**Crystals that contain indium: band gaps**

Listed here are 15 crystals that contain indium with their band gaps, calculated with PBE0@PBE in GPAW. The structures used here had been relaxed with PBE. Mean atomic masses are taken from the formulas, not from the calculations.

<table>
<tr><th>crystal</th><th>structure</th><th>band gap (eV)</th><th>mean atomic mass (u)</th></tr>
<tr><td>Al2InSb3</td><td>P3m1</td><td>1.73</td><td>89.0</td></tr>
<tr><td>GaIn2BiSe6</td><td>R3</td><td>1.74</td><td>98.2</td></tr>
<tr><td>AlIn3N4</td><td>Pm</td><td>1.85</td><td>53.4</td></tr>
<tr><td>GaIn3P4</td><td>P-43m</td><td>1.92</td><td>67.3</td></tr>
<tr><td>In2HgSe4</td><td>I-4</td><td>1.94</td><td>106.6</td></tr>
<tr><td>Al2Ga2InAs4P</td><td>Cm</td><td>2.09</td><td>63.9</td></tr>
<tr><td>NaInBr4</td><td>R-3m</td><td>2.17</td><td>76.2</td></tr>
<tr><td>AlGaInN3</td><td>P3m1</td><td>2.46</td><td>42.3</td></tr>
<tr><td>Al3GaIn2P6</td><td>Cm</td><td>2.83</td><td>47.2</td></tr>
<tr><td>GaIn3O6</td><td>Cm</td><td>3.27</td><td>51.0</td></tr>
<tr><td>InGaZnO4</td><td>R3m</td><td>3.67</td><td>44.8</td></tr>
<tr><td>MgGaInO4</td><td>R3m</td><td>4.12</td><td>39.0</td></tr>
<tr><td>AlInO3</td><td>R32</td><td>4.61</td><td>38.0</td></tr>
<tr><td>MgAlInO4</td><td>R3m</td><td>4.76</td><td>32.9</td></tr>
<tr><td>NbInO4</td><td>P2/c</td><td>5.66</td><td>45.3</td></tr>
</table>

In general, a larger band gap goes with a lower mean atomic mass, with some exceptions. Compare NaInBr4 and AlIn3N4. The band gap is 2.17 eV for NaInBr4 and 1.85 eV for AlIn3N4. The mean atomic mass of NaInBr4, 76.2 u, is nevertheless higher than that of AlIn3N4, 53.4 u. NbInO4 and MgGaInO4 likewise depart from the trend. Of the two, NbInO4 has the larger band gap (5.66 eV and 4.12 eV). The mean atomic mass of NbInO4 (45.3 u) is nonetheless higher than that of MgGaInO4 (39.0 u).